The longitudinal speed of sound and density given here for 17 crystals of space group P4/mmm were calculated, with SevenNet-0 as the method and SevenNet 0.13.0 as the code.

```
crystal	longitudinal speed of sound (km/s)	density (g/cm³)
W3MoO12	7.776	6.1
Na2TaNbO6	7.645	5.4
KSrNb2O6	7.470	5.0
BaNaNb2O6	7.215	5.4
Ca2NbSnO6	6.885	4.8
Sr3HfSn2O9	6.320	6.5
BaCaHf2O6	6.226	7.3
Sr2TiBiO6	5.995	6.1
TaCo2Ru	4.948	12.7
K2ZnCdF6	4.879	3.8
TaAlCo2	4.761	10.4
Ta3WMo2	4.438	15.0
MnPd	4.300	8.8
Hf2CoCu	3.694	12.3
GePb3Se4	3.185	7.3
SnPb3Se4	2.987	7.4
PbBi	2.202	10.8
```

The density ranges from 3.8 g/cm³ for K2ZnCdF6 to 15.0 g/cm³ for Ta3WMo2. As a rule, the density tends to be lower where the longitudinal speed of sound is higher. An example that does not fit is TaCo2Ru, whose longitudinal speed of sound (4.948 km/s) is higher than that of GePb3Se4 (3.185 km/s), although its density (12.7 g/cm³) is higher than that of GePb3Se4 (7.3 g/cm³). Although the longitudinal speed of sound of TaCo2Ru (4.948 km/s) is close to that of K2ZnCdF6 (4.879 km/s), their density differs clearly, 12.7 g/cm³ for TaCo2Ru and 3.8 g/cm³ for K2ZnCdF6.